### Crystals of three elements, calculated mean nearest-neighbour distance, formation energy and density

The following table contains calculated mean nearest-neighbour distance, formation energy and density for 9 crystals of three elements. The calculations used rev-vdW-DF2 as implemented in VASP. The mean atomic mass is not a result of the calculations. It follows from the chemical formula.

```
crystal   structure  mean nearest-neighbour distance (Å)  formation energy (eV/atom)  density (g/cm³)  mean atomic mass (u)
MnTeS         P-6m2                               2.4558                     −0.2826            6.141                  71.5
CdCu3S4        P4mm                               2.3516                     −0.1146            4.686                  53.9
Sn4SeS3          P1                               2.6526                     −0.5586            5.346                  81.2
MgGa2H8       P-3m1                               1.6184                      0.0158            2.071                  15.6
NiAsS3         C2/m                               2.2939                     −0.1969            4.179                  46.0
Si3GeSn2       P3m1                               2.4498                      0.1219            4.273                  65.7
Si4GeC3      P6_3mc                               1.9574                      0.0313            3.506                  27.6
GeSn3O6          R3                               2.0533                     −1.5913            5.296                  52.5
ZrTeSe       P6_3mc                               2.7777                     −1.0064            5.883                  99.3
```

Si3GeSn2 has the highest formation energy in the table, 0.1219 eV/atom. The lowest value, −1.5913 eV/atom, belongs to GeSn3O6. The density tends to fall as the formation energy rises across the table. Although MnTeS has a higher formation energy than GeSn3O6 (−0.2826 eV/atom and −1.5913 eV/atom), its density of 6.141 g/cm³ is higher than the 5.296 g/cm³ of GeSn3O6.